I calculated the net spin moment per atom and lattice parameter a of 14 crystals of space group Fd-3m that contain boron with PBE, using VASP 6.6.1, and the table lists the results. I cannot tell from these calculations whether every one of these crystals can be made. Some are known only on paper.

| crystal | net moment per atom (μB) | a (Å) |
|---|---|---|
| Mg8Ni4B | 0.000 | 11.91 |
| Ni2W4B | 0.000 | 11.40 |
| V3Ag3B | 0.000 | 11.91 |
| V3Cu3B | 0.000 | 11.09 |
| V3Ru2MoB | 0.000 | 11.46 |
| Ti3Al2FeB | 0.000 | 11.61 |
| Fe4Co2Mo6B | 0.079 | 10.91 |
| Co6Mo6B | 0.103 | 10.89 |
| FeNi2W3B | 0.204 | 11.18 |
| V3Mn3B | 0.277 | 10.93 |
| Mn2Mo4B | 0.382 | 11.45 |
| Fe2Mo4B | 0.480 | 11.42 |
| Nb3Mn2CoB | 0.633 | 11.61 |
| Zr3Fe3B | 0.730 | 12.11 |

- The largest lattice parameter a in the table belongs to Zr3Fe3B (12.11 Å), the smallest to Co6Mo6B (10.89 Å).
- Sorting the crystals by net spin moment per atom brings no clear order into their lattice parameter a.
- A mean lattice parameter a of 11.14 Å for the 3 crystals that contain cobalt stands against a mean of 11.50 Å for all others.